# Formation energies of crystals of space group P3m1 that contain carbon

For 14 crystals of space group P3m1 that contain carbon, the formation energies were calculated at the rVV10 level in VASP 6.6.1. The results are tabulated below. The mean atomic mass was not a result of the calculations. It followed from the chemical formula.

\begin{tabular}{lrr}
\hline
crystal & formation energy (eV/atom) & mean atomic mass (u) \\
\hline
GeSnPb3C3 & 1.1377 & 106 \\
TaSiSnC & 0.5805 & 85 \\
NbSiSnC & 0.5421 & 63 \\
Ge2Te5SeC & 0.4559 & 97 \\
SnGeSiC & 0.4503 & 58 \\
Nb2Si3Sn2C3 & 0.3874 & 54 \\
Si3Sn2Pb2C3 & 0.3635 & 77 \\
TaSi3Ge2C2 & 0.2176 & 54 \\
V3GeSnC3 & 0.2104 & 48 \\
NbSi3Ge2C2 & 0.2088 & 43 \\
PtSiSnC & 0.1687 & 88 \\
TiSi2SnC2 & 0.1420 & 41 \\
ZrSi4Ge2C3 & 0.0788 & 38 \\
Si3GeSnC3 & 0.0129 & 39 \\
\hline
\end{tabular}

Crystals with a higher formation energy generally had a higher mean atomic mass as well. Nb2Si3Sn2C3 and PtSiSnC went against this trend. Nb2Si3Sn2C3 had the higher formation energy of the two (0.3874 eV/atom against 0.1687 eV/atom), yet its mean atomic mass was lower: 54 u against 88 u.